Maximum zone-centre phonon frequency without LO shift, elastic constant C13 and bulk modulus of crystals of space group R3m that contain tellurium

We calculated the maximum zone-centre phonon frequency without LO shift, elastic constant C13 and bulk modulus of 16 crystals of space group R3m that contain tellurium. The method was PET-MAD-S 1.6+D3(BJ). The program was UPET 0.3.1. The results are collected in the table below.

```
crystal      max. phonon at Γ, no LO shift (cm⁻¹)  C13 (GPa)  bulk modulus (GPa)
ZnPbTeSe                                      223       8.94                  23
Ga2TeSe                                       295       9.86                  29
BiAsTe2Se                                     203      20.60                  33
LiGaTeS                                       412      17.15                  36
InSbTeSe2                                     198      21.43                  37
ScBiTe2Se                                     241      22.32                  38
ScBiTeSe2                                     250      20.22                  38
CdHg4Te5                                      151      29.83                  41
MgCd4Te3Se2                                   308      30.17                  42
Hg4Te3Se                                      164      29.63                  42
Zn2Cd3Te5                                     194      28.12                  43
Cd2TeSe                                       173      31.30                  44
ZnCd4Te3Se2                                   220      30.11                  45
GaAgTeS                                       389      29.14                  48
Zn2Cd3Te3S2                                   314      34.04                  49
Zn5Te3Se2                                     231      29.82                  54
```

The elastic constant C13 and the bulk modulus tend to move together. Where the elastic constant C13 is higher, the bulk modulus is usually higher too. A few crystals may not follow this. The trend has exceptions, and MgCd4Te3Se2 and GaAgTeS are one example. MgCd4Te3Se2 has a higher elastic constant C13 than GaAgTeS (30.17 GPa versus 29.14 GPa). Still, the bulk modulus of MgCd4Te3Se2 is lower (42 GPa versus 48 GPa). Likewise, Cd2TeSe and Zn5Te3Se2 do not fit the tendency. The elastic constant C13 of Cd2TeSe, 31.30 GPa, is higher than the 29.82 GPa of Zn5Te3Se2. Even so, Cd2TeSe has the lower bulk modulus. Its value is 44 GPa, while Zn5Te3Se2 has 54 GPa. Not every crystal here has been made. Some exist only on paper, and calculations of this kind cannot tell us which ones can be.